**Values of volume per atom, maximum atomic spin moment and formation energy calculated for crystals of space group P6_3/mmc**

We calculated the volume per atom, maximum atomic spin moment and formation energy of 8 crystals of space group P6_3/mmc with PBE+U in VASP 6.6.1 and list the results below. The column of mean atomic mass is fixed by the composition and does not depend on the calculations.

| crystal | volume per atom (Å³) | max. spin moment of an atom (μB) | mean atomic mass (u) | formation energy (eV/atom) |
|---|---|---|---|---|
| Sr3VRu2O9 | 12.5 | 1.0 | 44.0 | -2.453 |
| Cs3Mg2NiF9 | 15.9 | 1.9 | 45.1 | -3.192 |
| Ba3CoIr2O9 | 13.8 | 2.8 | 66.6 | -2.084 |
| Ba3V2MnO9 | 13.8 | 4.5 | 47.5 | -2.828 |
| Eu2ReTc3 | 19.3 | 6.7 | 130.2 | 0.391 |
| Ba2Eu2Al5 | 29.4 | 6.8 | 79.3 | -0.246 |
| Eu2GdNi7B2 | 14.0 | 6.9 | 74.5 | -0.334 |
| GdPdPb | 23.9 | 7.0 | 157.0 | -0.638 |

The maximum atomic spin moment ranges from 1.0 μB for Sr3VRu2O9 to 7.0 μB for GdPdPb. Ordered by mean atomic mass, the crystals fall roughly into the same order of maximum atomic spin moment. One departure from this trend concerns Eu2ReTc3 and Eu2GdNi7B2. Although the mean atomic mass of Eu2ReTc3 is higher (130.2 u versus 74.5 u), its maximum atomic spin moment is smaller (6.7 μB versus 6.9 μB). Of the crystals listed, 3 contain europium. Their maximum atomic spin moment averages 6.8 μB, that of the others 3.4 μB.